### Crystals that contain copper: density and mean nearest-neighbour distance

Below are 10 crystals that contain copper with their density and mean nearest-neighbour distance. Each value was computed in VASP at the PBEsol level.

```
crystal      structure  density (g/cm³)  mean nearest-neighbour distance (Å)
CuAg3Au2Sn2         Pm           12.030                                 2.83
NiCu2Ag3Sn2        R3m            9.721                                 2.67
Ni3Cu3Sn2         Pmm2            9.620                                 2.56
NiCuSn2          P-3m1            8.549                                 2.56
Al7Cu2Ru5       P4/mmm            7.430                                 2.55
ZnCdCuO3          P3m1            6.196                                 1.99
Cu4I3Cl             Cm            5.721                                 2.44
Nd2CuS4         I4/mmm            5.664                                 2.48
Cu3AsS4         Pmn2_1            4.605                                 2.25
BaAlCuH6         F-43m            3.816                                 1.93
```

Top of the range in mean nearest-neighbour distance: CuAg3Au2Sn2, 2.83 Å. Bottom: BaAlCuH6, 1.93 Å. A higher density usually goes with a larger mean nearest-neighbour distance in this table. ZnCdCuO3 goes against this. Its density is higher than that of Nd2CuS4 (6.196 g/cm³ against 5.664 g/cm³). Yet its mean nearest-neighbour distance is smaller (1.99 Å against 2.48 Å).